Band gap and density of crystals that contain sodium

All 14 crystals that contain sodium in the table were run with r2SCAN in VASP, and the columns give band gap and density.

<table>
<tr><th>crystal</th><th>band gap (eV)</th><th>density (g/cm³)</th></tr>
<tr><td>NaLaSn2O6 (Fm-3m)</td><td>2.5</td><td>6.275</td></tr>
<tr><td>NaZnN (half-Heusler)</td><td>0.0</td><td>4.639</td></tr>
<tr><td>NaCoO2 (R-3m)</td><td>1.7</td><td>5.099</td></tr>
<tr><td>BaNa2BrN (P4/mmm)</td><td>0.0</td><td>3.613</td></tr>
<tr><td>NaLuCo4O8 (F-43m)</td><td>1.7</td><td>6.448</td></tr>
<tr><td>KNaAl2Te4 (I422)</td><td>2.0</td><td>4.174</td></tr>
<tr><td>Na2CaSiO4 (I-42m)</td><td>4.6</td><td>2.964</td></tr>
<tr><td>NaHf2BiO6 (P4mm)</td><td>3.3</td><td>8.202</td></tr>
<tr><td>BaNa6P (R-3m)</td><td>0.0</td><td>1.534</td></tr>
<tr><td>Na3YZnSe4 (P-43m)</td><td>2.1</td><td>3.597</td></tr>
<tr><td>Na6PbO5 (I4mm)</td><td>1.8</td><td>4.309</td></tr>
<tr><td>NaLaPb2O6 (P4/mmm)</td><td>0.0</td><td>7.450</td></tr>
<tr><td>Na6AgAuO2 (Fm-3m)</td><td>1.0</td><td>4.159</td></tr>
<tr><td>Na5Cd2As3 (I4/mmm)</td><td>0.4</td><td>4.014</td></tr>
</table>

In this table, density and band gap don't appear to be related in any clear way. For BaNa6P the density is 1.534 g/cm³, the lowest in the set, whereas NaHf2BiO6 reaches 8.202 g/cm³, the highest. The 8 crystals that contain oxygen have a mean density of 5.613 g/cm³, the others one of 3.595 g/cm³.